Density, volume per atom and band gap for crystals of space group Immm that contain oxygen

Below are 10 crystals of space group Immm that contain oxygen with their density, volume per atom and band gap. All values come from WC calculations run in SIESTA.

| crystal | density (g/cm³) | volume per atom (Å³) | band gap (eV) |
|---|---|---|---|
| ZrTiSi2O8 | 4.58 | 9.766 | 1.2 |
| ZrTiGe2O8 | 5.32 | 10.717 | 1.2 |
| Ba2SrCaO8 | 5.02 | 14.626 | 2.6 |
| Hf3GeO8 | 8.65 | 11.774 | 2.0 |
| GeSn3O8 | 6.49 | 11.871 | 0.3 |
| Ti3GeO8 | 4.65 | 10.252 | 1.2 |
| Si3GeO8 | 4.73 | 8.343 | 3.4 |
| Ba2PdO3 | 6.91 | 17.183 | 0.0 |
| Ti2SiGeO8 | 4.67 | 9.614 | 1.1 |
| ZrHf2TiO8 | 7.20 | 11.991 | 2.5 |

Knowing the volume per atom of a crystal in this table says little about its band gap.